Crystals that contain nitrogen and their mean nearest-neighbour distance, elastic constant C44, bulk modulus and Young's modulus

The table contains 9 crystals that contain nitrogen. For each crystal it shows the mean nearest-neighbour distance, elastic constant C44, bulk modulus and Young's modulus, calculated with SevenNet-0 in SevenNet 0.13.0.

```
crystal    structure  mean nearest-neighbour distance (Å)  C44 (GPa)  bulk modulus (GPa)  Young's modulus (GPa)
TaVCN           R-3m                                2.140         79              242.06                  164.1
Sc3InN4         R-3m                                2.263         78              176.65                  227.0
Ti4V2CN        P-3m1                                2.269         28              154.48                  127.7
TiMo2N      P6_3/mmc                                2.296         28              239.53                  116.2
Ca2MgAsN      P4/mmm                                2.447         43               71.68                  101.0
Sc2InBiN4     P4/mmm                                2.360         66              175.57                  211.1
TiNb3N4        P-6m2                                2.217        116              317.86                  365.7
Ta3W2N5        P-6m2                                2.205         88              327.31                  320.8
TiN        rock salt                                2.127         95              296.36                  372.6
```

The table shows a tendency for the elastic constant C44 to increase with the Young's modulus. Some crystals do not fit this tendency. The tendency does not hold for Ti4V2CN and Ca2MgAsN. For Ti4V2CN, the Young's modulus is 127.7 GPa and the elastic constant C44 is 28 GPa. For Ca2MgAsN, they are 101.0 GPa and 43 GPa. So Ti4V2CN has the higher Young's modulus but the lower elastic constant C44.